### Table of formation energy and minimum optical phonon frequency for crystals of space group I4mm that contain oxygen

The following entries cover 11 crystals of space group I4mm that contain oxygen. Their formation energy and minimum optical phonon frequency are calculated values, obtained with SevenNet-0 in SevenNet. Unlike the other columns, the mean atomic mass comes from the formula rather than from the calculations.

| crystal | formation energy (eV/atom) | mean atomic mass (u) | min. optical phonon at Γ (cm⁻¹) |
|---|---|---|---|
| InBiTeO2 | -1.04 | 96.7 | -40.40 |
| InBiSeO2 | -1.06 | 87.0 | -54.11 |
| TaSbO5 | -1.97 | 54.7 | -127.46 |
| LuMgAlO4 | -2.44 | 41.5 | -332.46 |
| Ba3SrZr2Pb2O12 | -2.48 | 64.4 | -129.37 |
| LaAlPbO4 | -2.59 | 62.4 | 34.87 |
| Mg2HfTiO6 | -2.82 | 37.1 | -175.18 |
| LaMgScO4 | -2.99 | 38.9 | -223.03 |
| Ba3SrZr2Nb2O12 | -3.01 | 53.0 | -76.88 |
| Sr2CaZr2O7 | -3.13 | 42.5 | -131.01 |
| Ba3SrZr2Hf2O12 | -3.34 | 61.6 | -79.99 |

There is a general tendency for the minimum optical phonon frequency to be higher in crystals with a higher mean atomic mass. Compared with Ba3SrZr2Nb2O12, Ba3SrZr2Pb2O12 has the higher mean atomic mass (64.4 u against 53.0 u) and yet the lower minimum optical phonon frequency (-129.37 cm⁻¹ against -76.88 cm⁻¹). InBiSeO2 and LaAlPbO4 also depart from the tendency: InBiSeO2 has the higher mean atomic mass (87.0 u against 62.4 u), yet its minimum optical phonon frequency of -54.11 cm⁻¹ is lower than the 34.87 cm⁻¹ of LaAlPbO4. No crystal in the table exceeds the minimum optical phonon frequency of LaAlPbO4, which is 34.87 cm⁻¹, and none falls below that of LuMgAlO4, which is -332.46 cm⁻¹. Crystals that contain magnesium, 3 in number, show a mean minimum optical phonon frequency of -243.56 cm⁻¹, compared with -75.54 cm⁻¹ for the rest.

The phonon frequencies are tabulated with imaginary values shown as negative. A structure with a negative entry is not stable in this form.